For 20 elemental crystals, density and volume per atom were calculated with PBE using VASP. The results are tabulated below.

```json
[
  {"crystal": "Rb (C2/m)", "density (g/cm³)": 1.5, "volume per atom (Å³)": 95.31},
  {"crystal": "K (I4_1/amd)", "density (g/cm³)": 0.8, "volume per atom (Å³)": 76.46},
  {"crystal": "K (C2/m)", "density (g/cm³)": 0.9, "volume per atom (Å³)": 75.29},
  {"crystal": "Ca (Ia-3)", "density (g/cm³)": 1.3, "volume per atom (Å³)": 50.63},
  {"crystal": "Cl (R-3m)", "density (g/cm³)": 1.3, "volume per atom (Å³)": 46.43},
  {"crystal": "Te (diamond)", "density (g/cm³)": 4.6, "volume per atom (Å³)": 46.37},
  {"crystal": "Pb (P4/mmm)", "density (g/cm³)": 10.0, "volume per atom (Å³)": 34.37},
  {"crystal": "Y (Pm-3n)", "density (g/cm³)": 4.4, "volume per atom (Å³)": 33.69},
  {"crystal": "Sn (P6_222)", "density (g/cm³)": 6.0, "volume per atom (Å³)": 33.01},
  {"crystal": "Pb (Cmcm)", "density (g/cm³)": 10.5, "volume per atom (Å³)": 32.78},
  {"crystal": "Tl (Immm)", "density (g/cm³)": 10.8, "volume per atom (Å³)": 31.35},
  {"crystal": "In (R3)", "density (g/cm³)": 6.3, "volume per atom (Å³)": 30.41},
  {"crystal": "Ir (Ia-3)", "density (g/cm³)": 17.2, "volume per atom (Å³)": 18.51},
  {"crystal": "Au (I4/mmm)", "density (g/cm³)": 18.2, "volume per atom (Å³)": 17.94},
  {"crystal": "Pt (Cmce)", "density (g/cm³)": 19.9, "volume per atom (Å³)": 16.24},
  {"crystal": "Os (P3_121)", "density (g/cm³)": 22.0, "volume per atom (Å³)": 14.33},
  {"crystal": "Os (P-1)", "density (g/cm³)": 22.1, "volume per atom (Å³)": 14.30},
  {"crystal": "V (P-3m1)", "density (g/cm³)": 6.1, "volume per atom (Å³)": 13.86},
  {"crystal": "Mn (R-3)", "density (g/cm³)": 8.0, "volume per atom (Å³)": 11.47},
  {"crystal": "Mn (C2/m)", "density (g/cm³)": 8.5, "volume per atom (Å³)": 10.71}
]
```

In most cases, the volume per atom decreases as the density increases. An exception: the density of Tl is higher than that of V (10.8 g/cm³ against 6.1 g/cm³), whereas its volume per atom is larger (31.35 Å³ against 13.86 Å³).

The higher density of Tl despite its larger volume per atom follows from its mean atomic mass, 204.38 u compared with 50.94 u for V. The volume per atom ranges from 10.71 Å³ for Mn (C2/m) to 95.31 Å³ for Rb.

Measured volumes are usually slightly smaller than those from PBE, so the densities here are likely slightly too low.